# Calculated lattice parameter a and effective electron mass for crystals of space group R-3m that contain nitrogen

This entry recorded the lattice parameter a and effective electron mass of 7 crystals of space group R-3m that contain nitrogen. All values were calculated at the r2SCAN+rVV10 level with VASP.

<table>
<tr><th>crystal</th><th>a (Å)</th><th>electron mass (mₑ)</th></tr>
<tr><td>NaN3</td><td>3.5493</td><td>1.463</td></tr>
<tr><td>ZrIN</td><td>3.7273</td><td>0.844</td></tr>
<tr><td>ScAlN2</td><td>3.0356</td><td>0.382</td></tr>
<tr><td>ZrNCl</td><td>3.6063</td><td>0.807</td></tr>
<tr><td>GaInN2</td><td>3.1363</td><td>0.256</td></tr>
<tr><td>ScInN2</td><td>3.2588</td><td>0.720</td></tr>
<tr><td>ScGaN2</td><td>3.1131</td><td>0.515</td></tr>
</table>

The crystals with the larger lattice parameter a generally also had the larger effective electron mass. The tendency did not hold for ZrIN and NaN3. With a larger lattice parameter a (3.7273 Å against 3.5493 Å), ZrIN nevertheless had the smaller effective electron mass of the two (0.844 mₑ against 1.463 mₑ). Averaged over the 3 crystals that contain scandium, the lattice parameter a was 3.1358 Å, and over the rest 3.5048 Å.